**Volume per atom and density across crystals that contain nitrogen**

The values in this table are volume per atom and density for 12 crystals that contain nitrogen, calculated in UPET at the PET-OMAD-S+D3(BJ) level. The mean atomic mass is listed for reference. It is fixed by the formula rather than computed.

```
crystal,structure,volume per atom (Å³),mean atomic mass (u),density (g/cm³)
AlBN2,P-3m1,12.1,16.45,2.264
H3C4N,P-1,9.7,8.13,1.392
Al2GaInN4,P-6m2,11.3,36.82,5.389
Al3As2N,P3m1,17.8,40.80,3.802
Sc3AlN4,P4/mmm,10.3,27.23,4.399
Ga4PN3,Imm2,13.1,43.99,5.580
AlB2N3,Amm2,10.7,15.10,2.337
Sc2AlInN4,Cm,10.6,35.97,5.656
YAlGa2N4,Pm,12.3,38.92,5.239
Al4N3F3,C2,9.6,20.69,3.596
AlBN2,P-4m2,7.9,16.45,3.437
Ga4As2PN,I-4,18.1,59.21,5.442
```

Of all the entries, Sc2AlInN4 comes out with the highest density (5.656 g/cm³) and H3C4N with the lowest (1.392 g/cm³). If you compare densities and mean atomic masses, the crystals with the higher densities mostly also have the higher mean atomic masses. Sc2AlInN4 goes against this. Its density is higher than that of Al3As2N (5.656 g/cm³ against 3.802 g/cm³), yet its mean atomic mass is lower (35.97 u against 40.80 u). The volume per atom explains why Al3As2N is less dense than Sc2AlInN4 despite its heavier atoms. In Al3As2N it is 17.8 Å³, in Sc2AlInN4 it is 10.6 Å³, and density is mean atomic mass divided by that volume.